## Density of states near the Fermi level and work function of sheets that contain sulfur

Each row is one of 10 sheets that contain sulfur. The density of states near the Fermi level and work function come from calculations with LDA. The program was GPAW with local orbitals. The calculations used structures already relaxed with a different method, PBE+D3(BJ).

\begin{tabular}{lrrr}
\hline
crystal & form & DOS within 0.2 eV of the Fermi level (states/eV per atom) & work function (eV) \\
\hline
NbSeS & 2 layers & 0.868 & 5.9 \\
VS2 & single layer & 0.785 & 5.7 \\
TaS2 & 3 layers & 0.747 & 6.3 \\
NbWS4 & 2 layers & 0.462 & 6.2 \\
TiWSe2S2 & 2 layers & 0.459 & 6.1 \\
WMoTe2S2 & single layer & 0.344 & 5.1 \\
TaBiSe2S2 & single layer & 0.231 & 5.8 \\
TiSnSe2S2 & single layer & 0.177 & 6.1 \\
TiSnS4 & single layer & 0.166 & 6.5 \\
Nb2PdS6 & 2 layers & 0.155 & 6.0 \\
\hline
\end{tabular}

Of all the crystals here, TiSnS4 has the largest work function: 6.5 eV. At the other end sits WMoTe2S2, with 5.1 eV. Knowing the density of states near the Fermi level of a crystal here does not help to guess its work function. Take the averages. The 3 crystals that contain titanium come to 6.2 eV in work function, and the rest to 5.9 eV.